## The lattice parameter a and band gap of crystals of space group I4/mmm that contain oxygen

Listed below are 10 crystals of space group I4/mmm that contain oxygen together with their lattice parameter a and band gap, as calculated with PBE+D3 using CP2K.

```
crystal         a (Å)  band gap (eV)
Sr4P2O         4.8256           1.24
CsO2           4.4957           0.00
Ca5Te4O        4.3854           1.23
Ca5Se4O        4.1131           1.92
Sr2CuI2O2      4.0653           0.00
La2CuO4        4.0174           0.00
Ca5S4O         3.9511           2.36
Bi2SO2         3.8788           0.69
Sr2MgCu2Bi2O8  3.7251           0.00
Na2HgO2        3.4394           1.66
```

The values in the table reveal no clear connection between lattice parameter a and band gap. The lattice parameter a ranges from 3.4394 Å for Na2HgO2 to 4.8256 Å for Sr4P2O.